For 8 crystals of space group P4/mmm we calculated the mean nearest-neighbour distance, formation energy and density of states near the Fermi level with r2SCAN in the unnamed plane-wave code, and the table collects the results. The mean atomic mass is just the formula's atomic masses averaged, so it is not an output of the calculations.

```
crystal    mean nearest-neighbour distance (Å)  mean atomic mass (u)  formation energy (eV/atom)  DOS within 0.2 eV of the Fermi level (states/eV per atom)
ZrTi3N4                                 2.0987                 36.36                     -1.8923                                                       0.41
ZrNbMo2N4                               2.1799                 54.01                     -0.8269                                                       0.63
CoMoSi4                                 2.3433                 44.54                     -0.2428                                                       0.32
Nb5WSi4                                 2.7369                 76.07                     -0.2296                                                       0.64
Al3Mo                                   2.7470                 44.22                     -0.0547                                                       0.44
In6Ni                                   2.8174                106.80                     -0.0245                                                       0.47
Ti3W                                    2.7485                 81.86                      0.0800                                                       1.67
Al7In                                   2.8412                 37.96                      0.0921                                                       0.36
```

- If you scan the density of states near the Fermi level column, the top value belongs to Ti3W with 1.67 states/eV per atom and the bottom value to CoMoSi4 with 0.32 states/eV per atom.
- As a rough pattern, crystals with a higher density of states near the Fermi level also tend to have a higher mean atomic mass, though not every pair follows it.
- Not every pair fits. For ZrTi3N4 the density of states near the Fermi level is 0.41 states/eV per atom and for CoMoSi4 it is 0.32 states/eV per atom, so ZrTi3N4 is ahead there. Its mean atomic mass, however, is lower: 36.36 u for ZrTi3N4, 44.54 u for CoMoSi4.
- Nb5WSi4 and In6Ni break the pattern too. Nb5WSi4 has the higher density of states near the Fermi level of the two (0.64 states/eV per atom against 0.47 states/eV per atom), but its mean atomic mass of 76.07 u is lower than the 106.80 u of In6Ni.